**Density of states near the Fermi level, basal-plane Drude plasma energy and basal-plane product of resistivity and mean free path across elemental crystals**

Density of states near the Fermi level, basal-plane Drude plasma energy and basal-plane product of resistivity and mean free path, calculated with PBE in FLEUR MaX-R8.1, for 11 elemental crystals. Values are below. Note on geometry. Relaxed earlier with PBEsol, a different method.

| crystal | structure | DOS within 0.2 eV of the Fermi level (states/eV per atom) | basal-plane Drude plasma energy (eV) | basal-plane product of resistivity and mean free path (×10⁻¹⁶ Ω m²) |
|---|---|---|---|---|
| In | I4/mmm | 0.4 | 10.96 | 6.646 |
| Ag | hcp | 0.3 | 9.06 | 8.017 |
| Os | hcp | 0.6 | 8.08 | 6.373 |
| Re | hcp | 0.8 | 7.12 | 6.870 |
| Fe | hcp | 1.2 | 6.62 | 4.701 |
| Hf | hcp | 0.8 | 4.18 | 15.014 |
| Zr | hcp | 1.0 | 3.95 | 15.079 |
| Ti | hcp | 1.1 | 3.92 | 12.347 |
| Lu | hcp | 1.6 | 3.71 | 13.561 |
| Y | hcp | 1.9 | 3.47 | 14.131 |
| Sc | hcp | 1.9 | 3.21 | 13.638 |

Largest value of basal-plane Drude plasma energy is for In (10.96 eV). Smallest is for Sc (3.21 eV). Basal-plane Drude plasma energy and density of states near the Fermi level tend to move in opposite directions here. There are exceptions. Not all pairs follow. For Fe, basal-plane Drude plasma energy is 6.62 eV and density of states near the Fermi level is 1.2 states/eV per atom. For Zr, basal-plane Drude plasma energy is 3.95 eV and density of states near the Fermi level is 1.0 states/eV per atom. So the higher basal-plane Drude plasma energy comes with the higher density of states near the Fermi level here.